This memo collects calculated elastic constant C13, elastic constant C33 and shear modulus for 8 crystals of four elements. The calculations were run with CHGNet 0.3.0+D3(BJ) in the chgnet package.

| crystal | structure | C13 (GPa) | C33 (GPa) | shear modulus (GPa) |
|---|---|---|---|---|
| Li2TaSbO6 | R3 | 20.6 | 85.0 | 15.9 |
| CsKMnF4 | I4mm | 22.3 | 60.8 | 14.0 |
| RbKMnF4 | I4mm | 24.5 | 70.9 | 15.8 |
| KMnTlF4 | I4mm | 25.6 | 71.5 | 13.4 |
| Li2TaAsO6 | R3 | 29.3 | 102.9 | 35.6 |
| MgZnSeS | P3m1 | 44.1 | 84.8 | 10.3 |
| ZnCdSeS | P3m1 | 48.3 | 105.5 | 14.1 |
| Sc3In3WO12 | R3 | 103.4 | 222.3 | 50.9 |

The elastic constant C33 and the elastic constant C13 mostly move in the same direction. A crystal with a higher elastic constant C33 usually also has a higher elastic constant C13. Comparing Li2TaSbO6 with RbKMnF4 shows an exception. The elastic constant C33 of Li2TaSbO6 is higher (85.0 GPa against 70.9 GPa), while its elastic constant C13 is lower (20.6 GPa against 24.5 GPa).